Crystals of space group P3m1: calculated longitudinal speed of sound, elastic constant C11 and transverse speed of sound

Below are the calculated longitudinal speed of sound, elastic constant C11 and transverse speed of sound of 12 crystals of space group P3m1. All values come from PET-MAD-S 1.6+D3(BJ) calculations in UPET 0.3.1.

<table>
<tr><th>crystal</th><th>longitudinal speed of sound (km/s)</th><th>C11 (GPa)</th><th>transverse speed of sound (km/s)</th></tr>
<tr><td>AlGa2N3</td><td>8.21</td><td>392.00</td><td>4.7</td></tr>
<tr><td>YAgS2</td><td>4.34</td><td>111.35</td><td>1.9</td></tr>
<tr><td>Al3As2P</td><td>6.25</td><td>138.38</td><td>3.6</td></tr>
<tr><td>YAgSe2</td><td>3.62</td><td>90.74</td><td>1.5</td></tr>
<tr><td>AlGaInSb3</td><td>3.93</td><td>84.05</td><td>2.2</td></tr>
<tr><td>Si2Ge2SnC</td><td>5.83</td><td>170.40</td><td>3.4</td></tr>
<tr><td>Al2InP2N</td><td>6.30</td><td>130.88</td><td>3.3</td></tr>
<tr><td>GaInSb2</td><td>3.74</td><td>80.94</td><td>2.1</td></tr>
<tr><td>Al2CS</td><td>8.38</td><td>229.47</td><td>5.0</td></tr>
<tr><td>GaInAsN</td><td>4.92</td><td>143.59</td><td>2.6</td></tr>
<tr><td>Mg2Cd4TeS5</td><td>4.29</td><td>83.63</td><td>2.0</td></tr>
<tr><td>Zn2Cd3HgSe6</td><td>3.57</td><td>74.18</td><td>1.7</td></tr>
</table>

The highest longitudinal speed of sound belongs to Al2CS (8.38 km/s). The lowest belongs to Zn2Cd3HgSe6 (3.57 km/s). The longitudinal speed of sound and the transverse speed of sound tend to rise together: a higher longitudinal speed of sound usually comes with a higher transverse speed of sound. The tendency fails for YAgS2 and AlGaInSb3. Although YAgS2 has the higher longitudinal speed of sound, 4.34 km/s against 3.93 km/s, its transverse speed of sound of 1.9 km/s is lower than the 2.2 km/s of AlGaInSb3. Averaged over the 5 crystals that contain aluminium, the longitudinal speed of sound is 6.61 km/s, compared with 4.33 km/s for the rest.